## Sheets that contain iodine compared by density of states near the Fermi level, mean nearest-neighbour distance and maximum atomic spin moment

For 6 sheets that contain iodine, the table gives density of states near the Fermi level, mean nearest-neighbour distance and maximum atomic spin moment. Everything in it was computed with rev-vdW-DF2 in VASP.

| crystal | form | DOS within 0.2 eV of the Fermi level (states/eV per atom) | mean nearest-neighbour distance (Å) | max. spin moment of an atom (μB) |
|---|---|---|---|---|
| LiFeI4 | single layer | 0.924 | 2.7730 | 3.43 |
| FeCuI4 | 2 layers | 1.026 | 2.7310 | 3.42 |
| FeI2 | parallel, I over Fe | 1.105 | 2.8029 | 3.36 |
| CrPI | parallel, P over Cr | 0.567 | 2.5021 | 2.35 |
| Fe2AsI | single layer | 0.687 | 2.4960 | 2.33 |
| CoI2 | turned 180°, I over I | 0.805 | 2.6466 | 0.90 |

- At the top end for maximum atomic spin moment is LiFeI4 with 3.43 μB. At the bottom is CoI2 with 0.90 μB.
- Broadly, the crystals with a larger mean nearest-neighbour distance are the ones with a larger maximum atomic spin moment, though there are exceptions.
- FeI2 doesn't fit that tendency. Its mean nearest-neighbour distance is larger than that of LiFeI4 (2.8029 Å against 2.7730 Å), yet its maximum atomic spin moment is smaller (3.36 μB against 3.43 μB).